**Sheets that contain vanadium: calculated layer spacing, maximum atomic spin moment and mean nearest-neighbour distance**

What follows is a table of 8 sheets that contain vanadium with their layer spacing, maximum atomic spin moment and mean nearest-neighbour distance, each value calculated with rev-vdW-DF2 in VASP.

```
crystal	form	layer spacing (Å)	max. spin moment of an atom (μB)	mean nearest-neighbour distance (Å)
V2NiO6	2 layers	7.188	1.48	1.73
VAgP2Se6	2 layers	6.660	1.83	2.32
VCl3	2 layers	5.767	1.84	2.37
VSnSe2S2	2 layers	5.811	0.79	2.45
VSnSe4	2 layers	5.883	0.36	2.52
VBr3	2 layers	6.096	1.91	2.53
VTe2	parallel, Te over Te	7.561	0.97	2.71
HfVTe4	2 layers	6.626	1.43	2.77
```

Sorting the table by mean nearest-neighbour distance does not bring the maximum atomic spin moment into any recognisable order. For VSnSe4 and VBr3 the mean nearest-neighbour distance is nearly the same, 2.52 Å against 2.53 Å, whereas the maximum atomic spin moment differs markedly, 0.36 μB against 1.91 μB. VBr3 comes out with the largest maximum atomic spin moment in the table (1.91 μB), and VSnSe4 with the smallest maximum atomic spin moment (0.36 μB).